**Results for crystals that contain lead: mean nearest-neighbour distance and Poisson's ratio**

The table below holds the mean nearest-neighbour distance and Poisson's ratio of 6 crystals that contain lead. All values were calculated with PBEsol in VASP 6.6.1.

```
crystal     structure  mean nearest-neighbour distance (Å)  Poisson's ratio
SnPb4Se5       I4/mmm                                 3.01            0.263
Li2MgPb      P6_3/mmc                                 2.83            0.209
ScPbS2         P4/mmm                                 2.78            0.315
CdSnPbCl6        P312                                 2.69            0.375
Ni3Pb      Cu3Au type                                 2.65            0.312
PbO2             Pbcn                                 2.14            0.333
```

On the whole, the Poisson's ratio falls as the mean nearest-neighbour distance rises, though not in every case. An exception is SnPb4Se5: its mean nearest-neighbour distance is larger than that of Li2MgPb (3.01 Å against 2.83 Å), yet its Poisson's ratio is higher (0.263 against 0.209). At the extremes of mean nearest-neighbour distance stand SnPb4Se5 with 3.01 Å and PbO2 with 2.14 Å.